I ran r2SCAN calculations in the unnamed code for 8 crystals of four elements, and the table gives the resulting formation energy, maximum zone-centre phonon frequency without LO shift and volume per atom.

```
crystal               formation energy (eV/atom)  max. phonon at Γ, no LO shift (cm⁻¹)  volume per atom (Å³)
Ba4Zr3SnO12 (P4/mmm)                     -3.3203                                   721                 14.68
HfZn2SiO6 (R3)                           -2.5702                                   809                  9.95
Y2Sc2InN5 (C2/m)                         -1.6034                                   602                 12.98
LiGe2BiO6 (P4/mmm)                       -1.5758                                   882                 10.51
InAuPdSb (P3m1)                          -0.3546                                   175                 21.41
NiCuPd4Sn2 (Pmmm)                        -0.3415                                   216                 15.11
GaIn2Sb2As (P3m1)                        -0.2600                                   213                 30.88
InCuAuSn (P3m1)                          -0.1366                                   202                 20.36
```

The volume per atom and the maximum zone-centre phonon frequency without LO shift tended to move in opposite directions: where the volume per atom was larger, the maximum zone-centre phonon frequency without LO shift was mostly lower. One exception was Ba4Zr3SnO12: its volume per atom was larger than that of Y2Sc2InN5 (14.68 Å³ against 12.98 Å³), yet its maximum zone-centre phonon frequency without LO shift was higher (721 cm⁻¹ against 602 cm⁻¹).